This table contains calculated values of band gaps for 10 crystals that contain indium. The calculations used PBEsol and were carried out in FLEUR MaX-R8.1. Structures used in these calculations had been relaxed with PBE. The column for mean atomic mass is derived from the composition alone. The calculations leave open whether every crystal here can be made. Several may exist only on paper.

```
crystal              mean atomic mass (u)  band gap (eV)
Zn2Al2GaInO8 (C2/m)                  35.5           2.26
LiInSnSb2 (P-4m2)                    96.8           0.00
YSc2InN4 (P2/m)                      43.7           0.74
ScInN2 (C2/m)                        46.9           1.40
AlGaIn2O4 (P-3m1)                    48.8           0.00
InAlSb2 (Pmm2)                       96.3           0.00
Sc4AlInN6 (C2/m)                     33.8           0.86
ScInN2 (P-4m2)                       46.9           1.14
GaInP2 (R3m)                         61.6           0.45
InAu (rock salt)                    155.9           0.00
```

On the whole, band gap decreases as mean atomic mass increases. Entries with a higher mean atomic mass mostly show a smaller band gap. Compare ScInN2 (C2/m) (mean atomic mass 46.9 u, band gap 1.40 eV) with Sc4AlInN6 (mean atomic mass 33.8 u, band gap 0.86 eV). Here the crystal with the higher mean atomic mass has the larger band gap.